This entry collects calculated values of the density of states near the Fermi level and change in volume per atom for 11 chlorine-doped crystals that contain sulfur. All calculations were carried out in the unnamed plane-wave code at the PBEsol level.

\begin{tabular}{lrrrr}
\hline
crystal & crystal structure & defect & DOS within 0.4 eV of the Fermi level (states/eV per atom) & change in volume (\%) \\
\hline
NbS & NiAs type & Cl-doped, cell of 36 atoms & 0.622 & 0.323 \\
La2SeS & P4/mmm & Cl-doped, cell of 32 atoms & 0.582 & 0.030 \\
TiS & NiAs type & Cl-doped, cell of 36 atoms & 0.568 & 0.105 \\
Zr2S & CdI2 type & Cl-doped, cell of 27 atoms & 0.552 & 0.043 \\
TiNbS4 & Cmmm & Cl-doped, cell of 24 atoms & 0.422 & 0.907 \\
Zr5S8 & R-3m & Cl-doped, cell of 52 atoms & 0.404 & 0.437 \\
In2FeS4 & spinel & Cl-doped, cell of 28 atoms & 0.401 & 0.691 \\
Pt2TeSe2S & Cm & Cl-doped, cell of 36 atoms & 0.313 & 0.756 \\
ThSiS & I4/mmm & Cl-doped, cell of 30 atoms & 0.262 & 0.113 \\
Ir3S8 & R-3 & Cl-doped, cell of 33 atoms & 0.242 & 0.980 \\
Cd2SO & Cmmm & Cl-doped, +0.5\% biaxial strain in the (110) plane, cell of 32 atoms & 0.054 & 0.927 \\
\hline
\end{tabular}

Crystals with a larger change in volume per atom tend, on the whole, to have a lower density of states near the Fermi level. An exception is Cl-doped TiNbS4 compared with Cl-doped ThSiS: its change in volume per atom is larger, 0.907 % against 0.113 %, yet its density of states near the Fermi level, 0.422 states/eV per atom, is higher than the 0.262 states/eV per atom of Cl-doped ThSiS. Among the crystals listed, Cl-doped NbS has the highest density of states near the Fermi level, at 0.622 states/eV per atom, and Cl-doped Cd2SO the lowest, at 0.054 states/eV per atom.